For 14 crystals of two elements, the volume per atom and longitudinal speed of sound were calculated with PET-MAD-S 1.6 using UPET 0.3.1, and the results are collected below. The mean atomic mass in the table is not a calculated result. It follows directly from the formula.

```
crystal    structure  mean atomic mass (u)  volume per atom (Å³)  longitudinal speed of sound (km/s)
Si9Ge             Cm                 32.54                20.396                                7.72
NiSi2       fluorite                 38.29                12.903                                7.55
AlP        NiAs type                 28.98                16.031                                7.25
Ge9C              Cm                 66.57                20.279                                5.09
RuSb2           Pnnm                114.86                21.558                                5.08
TaN        rock salt                 97.48                10.605                                4.92
FeTe2           Pnnm                103.68                21.182                                4.88
GeSn            Pmma                 95.67                29.105                                3.88
MgTe        wurtzite                 75.95                33.817                                3.77
AuGe2       fluorite                114.08                20.475                                3.58
SnH2        fluorite                 40.24                12.688                                3.58
BaAs           P-6m2                106.13                36.034                                3.48
WSe3          P4/nmm                105.19                32.271                                2.98
HgTe     zinc blende                164.09                35.599                                2.51
```

As a rule, the longitudinal speed of sound goes down as the mean atomic mass goes up, though not in every case. It does not hold for RuSb2 and SnH2. Here the crystal with the higher mean atomic mass, RuSb2 (114.86 u against 40.24 u), is also the one whose longitudinal speed of sound is higher (5.08 km/s against 3.58 km/s). Of all the crystals listed, Si9Ge comes out with the highest longitudinal speed of sound (7.72 km/s), while HgTe has the lowest (2.51 km/s).